## Films that contain carbon: mean nearest-neighbour distance and ionisation energy

We calculated the mean nearest-neighbour distance and ionisation energy of 7 films that contain carbon. The method was LDA, and the program was VASP 6.6.1.

| crystal | crystal structure | film | mean nearest-neighbour distance (Å) | ionisation energy (eV) |
|---|---|---|---|---|
| VTl2CS(11-20) | P-6m2 | 3.4 Å | 2.27 | 3.757 |
| HfSiC2(11-20) | P3m1 | 6.7 Å | 1.89 | 4.074 |
| GeSn2C(11-20) | R3m | 7.7 Å | 2.26 | 4.447 |
| TaC(110) | zinc blende | 6.7 Å | 2.01 | 4.498 |
| BaCO3(001) | Pnma | 4.4 Å | 1.55 | 4.811 |
| SiPbC2(11-20) | P3m1 | 6.8 Å | 1.92 | 4.949 |
| CO2(100) | P4_12_12 | 4.0 Å | 1.24 | 8.112 |

Ionisation energy and mean nearest-neighbour distance tend to move in opposite directions. Where the ionisation energy is higher, the mean nearest-neighbour distance is usually smaller. An example against the trend is TaC(110). Its ionisation energy of 4.498 eV exceeds the 4.074 eV of HfSiC2(11-20). Its mean nearest-neighbour distance of 2.01 Å is nonetheless larger than that of HfSiC2(11-20), which is 1.89 Å.